## Crystals of three elements: elastic constant C33, maximum zone-centre phonon frequency without LO shift and heat capacity at 300 K

For 7 crystals of three elements, the elastic constant C33, maximum zone-centre phonon frequency without LO shift and heat capacity at 300 K given here were calculated with PET-OMAD-S, using UPET 0.3.1.

```
crystal   structure  C33 (GPa)  max. phonon at Γ, no LO shift (cm⁻¹)  isobaric heat capacity at 300 K (J/(K·mol of atoms))
Ca2PI          R-3m      50.75                                251.68                                                 24.36
HfTa2C3      I4/mmm     639.08                                661.61                                                 18.67
AlAgTe2       I-42d      58.29                                309.70                                                 23.69
SrCu2Si2     I4/mmm     162.26                                347.14                                                 23.53
GaBAs2        P-4m2     161.78                                596.80                                                 21.18
Ba2SbCl        R-3m      24.74                                120.01                                                 25.56
NaCaP         P-62m      95.96                                290.03                                                 24.05
```

The maximum zone-centre phonon frequency without LO shift ranges from 120.01 cm⁻¹ for Ba2SbCl to 661.61 cm⁻¹ for HfTa2C3. If the entries are arranged by increasing heat capacity at 300 K, they are at the same time arranged by decreasing maximum zone-centre phonon frequency without LO shift, with no crystal out of place.